# Formation energies of crystals of space group P4mm

We calculated formation energies for 7 crystals of space group P4mm with r2SCAN, running GPAW. The values follow. The mean atomic mass column follows directly from each formula.

```
crystal     formation energy (eV/atom)  mean atomic mass (u)
Al5Ni3CuIr                     -0.6570                    57
WMoSi2Ge2                      -0.1704                    80
VWSi2Ge2                       -0.1482                    73
In2SbAs                        -0.0520                   107
InAg                            0.0134                   111
In4Ag3Sn                        0.0380                   113
AgSn                            0.1571                   113
```

The formation energy is highest for AgSn and lowest for Al5Ni3CuIr. Crystals with a higher formation energy mostly have a higher mean atomic mass as well.

An exception is VWSi2Ge2. Its formation energy, -0.1482 eV/atom, is higher than that of WMoSi2Ge2, -0.1704 eV/atom, but its mean atomic mass, 73 u, is lower than the 80 u of WMoSi2Ge2. Averaged over the 3 crystals that contain silver, the formation energy is 0.0695 eV/atom, against -0.2569 eV/atom for the rest.

Whether every crystal here can actually be made is not shown by calculations of this kind. Some exist only on paper.